## Densities of states near the Fermi level, calculated for crystals that contain germanium

Calculated values of densities of states near the Fermi level are given for 8 crystals that contain germanium. The calculations used PBE+SOC in GPAW. Structures come from an earlier relaxation with PBEsol. The mean atomic mass is not a calculated result but follows from the formula.

| crystal | DOS within 0.2 eV of the Fermi level (states/eV per atom) | mean atomic mass (u) |
|---|---|---|
| Ca2Ge (P6_3/mmc) | 0.086 | 50.9 |
| V3Ge (Pm-3n) | 1.488 | 56.4 |
| TiTaSi3Ge (C2) | 0.259 | 64.3 |
| Ge9Sn (Imm2) | 0.027 | 77.2 |
| TaGe2Sb (R3m) | 0.511 | 112.0 |
| Pd2Pt2SiGe (Pmmm) | 0.315 | 117.3 |
| Pt2SiGe (P2_1/m) | 0.253 | 122.7 |
| Hf2Ge (I4/mcm) | 0.400 | 143.2 |

The data show no evident relation between the density of states near the Fermi level and the mean atomic mass. Values of density of states near the Fermi level range from 0.027 states/eV per atom for Ge9Sn to 1.488 states/eV per atom for V3Ge.